Crystals of space group Pmmm: mean nearest-neighbour distances

None of the numbers in this table were measured. They are the mean nearest-neighbour distances of 12 crystals of space group Pmmm, computed with PET-OMat-S in UPET. Unlike the other columns, the mean atomic mass requires no calculation of the crystal. The formula alone fixes it.

| crystal | mean atomic mass (u) | mean nearest-neighbour distance (Å) |
|---|---|---|
| Cd2Co3Ni3N2 | 61 | 2.08 |
| Hf3GeO8 | 61 | 2.03 |
| BaSrMnCoO5 | 47 | 2.09 |
| Cu5Pt | 85 | 2.55 |
| SrCaTiMnO6 | 33 | 2.08 |
| TiZnNi2 | 58 | 2.56 |
| RhIr | 148 | 2.72 |
| SiGe3O8 | 31 | 1.86 |
| Ba2Hf2SO5 | 74 | 2.29 |
| YScIn2N4 | 52 | 2.33 |
| Nb2AlCu | 69 | 2.74 |
| Ca3La3Sn2 | 97 | 3.55 |

Of all the crystals in the table, Ca3La3Sn2 has the largest mean nearest-neighbour distance, at 3.55 Å, and SiGe3O8 has the smallest, at 1.86 Å. The mean atomic mass and the mean nearest-neighbour distance are broadly linked, in that crystals with a higher mean atomic mass mostly show a larger mean nearest-neighbour distance. Compare Hf3GeO8 and BaSrMnCoO5: the mean atomic mass is higher for Hf3GeO8 (61 u, against 47 u), while the mean nearest-neighbour distance is smaller (2.03 Å, against 2.09 Å).